Computed mean nearest-neighbour distance and formation energy for crystals of space group P-3m1

Calculations with PET-MAD-S 1.6 in UPET 0.3.1 give the mean nearest-neighbour distance and formation energy of 9 crystals of space group P-3m1, collected in the table.

```
crystal,mean nearest-neighbour distance (Å),formation energy (eV/atom)
Ca2NF,2.439,-2.177
Li5AgCl6,2.584,-1.839
Y2InN3,2.401,-1.322
ZnBe2N2,1.851,-0.767
SrCd2Sb2,2.984,-0.654
Zn3Se2S,2.600,-0.590
CaAl2Si2,2.615,-0.350
AlCu2Pt,2.584,-0.147
CdHgC2N4,1.519,0.174
```

The mean nearest-neighbour distance and the formation energy show no clear relation in this table. The mean nearest-neighbour distance spans from 1.519 Å for CdHgC2N4 to 2.984 Å for SrCd2Sb2. With similar mean nearest-neighbour distances of 2.584 Å and 2.615 Å, Li5AgCl6 and CaAl2Si2 still differ markedly in formation energy: -1.839 eV/atom against -0.350 eV/atom.